Calculated formation energy and density of states near the Fermi level for 10 crystals that contain niobium are given in the table. The calculations used LDA as implemented in VASP.

\begin{tabular}{lrrr}
\hline
crystal & structure & formation energy (eV/atom) & DOS within 0.2 eV of the Fermi level (states/eV per atom) \\
\hline
NbVMo2 & F-43m & -0.08 & 0.69 \\
NbNi4Ge3 & Pm & -0.31 & 0.60 \\
NbMoCN & Pm & -0.72 & 0.54 \\
Nb2W2Mo & C2/m & -0.07 & 0.51 \\
TiNbW2Si4 & Pmm2 & -0.31 & 0.43 \\
NbP & NiAs type & -1.03 & 0.42 \\
HfNb2N3 & P-3m1 & -1.61 & 0.42 \\
TaNbWC3 & I4mm & -0.37 & 0.38 \\
BaSrNb2O6 & P4/mmm & -3.29 & 0.24 \\
TiNbPb2O6 & P4/mmm & -2.55 & 0.23 \\
\hline
\end{tabular}

On the whole, the density of states near the Fermi level follows the formation energy: where the formation energy is higher, the density of states near the Fermi level is usually higher too. Compare Nb2W2Mo with NbNi4Ge3. The formation energy is -0.07 eV/atom for Nb2W2Mo and -0.31 eV/atom for NbNi4Ge3, so it is higher for Nb2W2Mo, yet the density of states near the Fermi level of Nb2W2Mo, 0.51 states/eV per atom, is lower than the 0.60 states/eV per atom of NbNi4Ge3. At the upper end of the density of states near the Fermi level values is NbVMo2 with 0.69 states/eV per atom. At the lower end is TiNbPb2O6 with 0.23 states/eV per atom. Of the crystals listed, 3 contain molybdenum. Their mean density of states near the Fermi level is 0.58 states/eV per atom, while the others have a mean of 0.39 states/eV per atom.

These results say nothing about whether all the crystals can be made, and a number of them are purely hypothetical.